Calculated lattice parameter a, minimum optical phonon frequency, Young's modulus and bulk modulus of crystals of space group P2/m that contain selenium

Using CP2K with LDA, we calculated the lattice parameter a, minimum optical phonon frequency, Young's modulus and bulk modulus of 9 crystals of space group P2/m that contain selenium. The table summarizes the values.

```
crystal,a (Å),min. optical phonon at Γ (cm⁻¹),Young's modulus (GPa),bulk modulus (GPa)
TiSnSe4,5.7806,51.88,48,41.4
ZrSnSe2S2,5.7566,32.10,53,40.9
TiSnSe2S2,5.5876,48.85,56,45.5
Sb4Te4SeS,7.2040,48.48,62,40.9
Ge2Sn4Te3Se3,7.2927,-81.51,92,56.1
ZrSnSe4,5.9007,38.15,46,38.1
Bi4Te4SeS,7.3644,41.13,60,39.6
BiSbTeSe2,7.2123,37.15,69,45.1
As4Te4SeS,6.7495,54.18,64,41.3
```

In most cases, a larger lattice parameter a goes together with a higher Young's modulus. Compare ZrSnSe4 and TiSnSe2S2: the lattice parameter a is larger for ZrSnSe4 (5.9007 Å as opposed to 5.5876 Å), yet the Young's modulus of ZrSnSe4 is lower, at 46 GPa against 56 GPa. The same departure from the tendency is seen for Bi4Te4SeS relative to BiSbTeSe2. Bi4Te4SeS has a larger lattice parameter a, 7.3644 Å as opposed to 7.2123 Å. Its Young's modulus is nevertheless lower, at 60 GPa compared with 69 GPa for BiSbTeSe2. The mean lattice parameter a is 7.1646 Å for the 5 crystals that contain tellurium, and 5.7564 Å for all the others. In the phonon table, a negative frequency stands for an imaginary frequency. Where one appears, the structure is not stable in this form.